Below you find the refractive index and effective electron mass of 9 crystals that contain oxygen. None of these values were measured. They were calculated with EV93 in VASP 6.6.1. Before these calculations, the structures were relaxed. The method used for that step was r2SCAN.

```
crystal	structure	long-wavelength refractive index	electron mass (mₑ)
CuAgBi2O4	P-6m2	2.470	0.47
Ti2SiGeO8	I-4m2	2.404	3.98
Sc2CuAgO4	P-6m2	2.375	0.85
La2CdSiO6	R-3	2.176	0.98
Ba2SrCaNb2O9	P-3m1	2.083	0.97
SiGeSn2O8	I-4m2	1.975	0.25
SrCa3Nb2O9	P-3m1	1.958	0.93
BaSrCa2Nb2O9	P-3m1	1.954	0.98
Mg2AlGa3O8	Cm	1.857	0.31
```

Let us start with the refractive index. CuAgBi2O4 has the highest refractive index in the table, at 2.470. Mg2AlGa3O8 has the lowest, at 1.857. Does the refractive index depend on the effective electron mass here? The table gives no clear sign of it. The table contains 3 crystals that contain niobium. For these, the mean refractive index comes to 1.998. For all others it comes to 2.210.